# Computed density of states near the Fermi level and surface energy of selected films with (110) faces that contain molybdenum

For 9 films with (110) faces that contain molybdenum, the density of states near the Fermi level and surface energy given here were calculated with PBE, using Quantum ESPRESSO.

| crystal | crystal structure | film | DOS within 0.2 eV of the Fermi level (states/eV per atom) | surface energy (J/m²) |
|---|---|---|---|---|
| Ta2CoMo(110) | Heusler | 4.5 Å | 1.30 | 2.434 |
| CoMoSi(110) | half-Heusler | 3.9 Å | 1.15 | 2.086 |
| Mo6C5(110) | C2/m | 8.9 Å | 0.48 | 1.804 |
| WMoN2(110) | I4mm | 8.0 Å | 0.42 | 1.740 |
| MoSiGe(110) | I4mm | 7.0 Å | 0.71 | 1.874 |
| WMoN(110) | Imma | 4.5 Å | 0.92 | 2.667 |
| TaWMo(110) | Fmm2 | 6.6 Å | 1.13 | 3.288 |
| Mo(110) | bcc | 8.9 Å | 0.97 | 2.870 |
| TiMoSi4(110) | F222 | 8.2 Å | 0.52 | 2.290 |

Taken as a whole, the data suggest that a higher surface energy is usually accompanied by a higher density of states near the Fermi level. One departure from this pattern concerns WMoN(110) and CoMoSi(110). The surface energy of WMoN(110) is higher (2.667 J/m² against 2.086 J/m²), while its density of states near the Fermi level is lower (0.92 states/eV per atom against 1.15 states/eV per atom). The same departure is seen for TaWMo(110) relative to Ta2CoMo(110): with 3.288 J/m² against 2.434 J/m², TaWMo(110) has the higher surface energy, and yet its density of states near the Fermi level (1.13 states/eV per atom) is lower than that of Ta2CoMo(110) (1.30 states/eV per atom). With 1.30 states/eV per atom, Ta2CoMo(110) shows the highest density of states near the Fermi level of the set, while WMoN2(110), with 0.42 states/eV per atom, shows the lowest.